Films that contain germanium: mean nearest-neighbour distance and surface energy

The table lists 10 films that contain germanium. For each crystal it gives the mean nearest-neighbour distance and surface energy. All values were calculated with LDA in VASP 6.6.1.

| crystal | crystal structure | film | mean nearest-neighbour distance (Å) | surface energy (J/m²) |
|---|---|---|---|---|
| TiNiGe(001) | Pnma | 10.5 Å | 2.4023 | 2.78 |
| Fe3Ge(0001) | P6_3/mmc | 8.1 Å | 2.4258 | 2.05 |
| PtIrGe2(100) | Pmn2_1 | 5.5 Å | 2.4326 | 1.84 |
| RuGe(110) | CsCl type | 4.2 Å | 2.5589 | 1.80 |
| ZrNiGe2(100) | Pmn2_1 | 3.9 Å | 2.4707 | 1.50 |
| Pd2GeSn(100) | Pmn2_1 | 5.3 Å | 2.4927 | 1.33 |
| CaBe2Ge2(100) | P4/nmm | 7.9 Å | 2.4071 | 1.14 |
| Mg2Ge(110) | antifluorite | 11.2 Å | 2.6978 | 0.92 |
| Sc2GeTe2Se2(100) | Imm2 | 8.3 Å | 2.6393 | 0.40 |
| Ge2Sb2Se5(010) | Cm | 8.4 Å | 2.5972 | 0.33 |

Of all crystals here, Mg2Ge(110) has the largest mean nearest-neighbour distance. Its value is 2.6978 Å. The smallest mean nearest-neighbour distance is that of TiNiGe(001), at 2.4023 Å. Crystals with a higher surface energy mostly have a smaller mean nearest-neighbour distance. This is a tendency, not a strict rule. Compare RuGe(110) with CaBe2Ge2(100). The surface energy is higher for RuGe(110), at 1.80 J/m² against 1.14 J/m². The mean nearest-neighbour distance of RuGe(110), 2.5589 Å, is nevertheless larger than that of CaBe2Ge2(100), 2.4071 Å.